## Calculated density and mean nearest-neighbour distance of crystals that contain tin

The 15 crystals that contain tin in the following table are characterised by their density and mean nearest-neighbour distance, each value being the result of a calculation with rigid-ion Morse in LAMMPS 22 Jul 2025.

```json
[
  {"crystal": "BaAl2SnO6 (R32)", "density (g/cm³)": 6.10, "mean nearest-neighbour distance (Å)": 1.9800},
  {"crystal": "SiGe2SnO8 (Immm)", "density (g/cm³)": 5.93, "mean nearest-neighbour distance (Å)": 1.8703},
  {"crystal": "Zr2GeSnO8 (Immm)", "density (g/cm³)": 5.92, "mean nearest-neighbour distance (Å)": 1.9692},
  {"crystal": "SrCaSn2O6 (Pmma)", "density (g/cm³)": 5.92, "mean nearest-neighbour distance (Å)": 2.1225},
  {"crystal": "Sr4Zr3SnO12 (P4/m)", "density (g/cm³)": 5.57, "mean nearest-neighbour distance (Å)": 2.1878},
  {"crystal": "TiSi2Ge4SnO16 (Pmm2)", "density (g/cm³)": 5.56, "mean nearest-neighbour distance (Å)": 1.8619},
  {"crystal": "Zr2SiSnO8 (Cmm2)", "density (g/cm³)": 5.54, "mean nearest-neighbour distance (Å)": 1.9476},
  {"crystal": "ZrTiSiSnO8 (P-1)", "density (g/cm³)": 5.28, "mean nearest-neighbour distance (Å)": 1.8906},
  {"crystal": "CaAl2SnO6 (R32)", "density (g/cm³)": 5.10, "mean nearest-neighbour distance (Å)": 1.9426},
  {"crystal": "Si3SnO8 (C2/m)", "density (g/cm³)": 4.99, "mean nearest-neighbour distance (Å)": 1.8104},
  {"crystal": "TiSi2SnO8 (Pm)", "density (g/cm³)": 4.99, "mean nearest-neighbour distance (Å)": 1.8279},
  {"crystal": "ZnSnO3 (Amm2)", "density (g/cm³)": 4.65, "mean nearest-neighbour distance (Å)": 1.9154},
  {"crystal": "Mg4SiSnO8 (P3m1)", "density (g/cm³)": 3.79, "mean nearest-neighbour distance (Å)": 1.8303},
  {"crystal": "SiSn3O8 (P3m1)", "density (g/cm³)": 2.77, "mean nearest-neighbour distance (Å)": 1.7849},
  {"crystal": "Si2GeSnO8 (P321)", "density (g/cm³)": 2.72, "mean nearest-neighbour distance (Å)": 1.6682}
]
```

The mean nearest-neighbour distances range from 1.6682 Å for Si2GeSnO8 up to 2.1878 Å for Sr4Zr3SnO12. A tendency can be seen between the two properties, in that a larger mean nearest-neighbour distance usually comes with a higher density. The tendency does not hold everywhere. Compared with SiGe2SnO8, Zr2SiSnO8 has the larger mean nearest-neighbour distance (1.9476 Å against 1.8703 Å) but a density that is lower, 5.54 g/cm³ against 5.93 g/cm³.

Whether all of these crystals can be made is not something these calculations can tell, and several of them are known only on paper.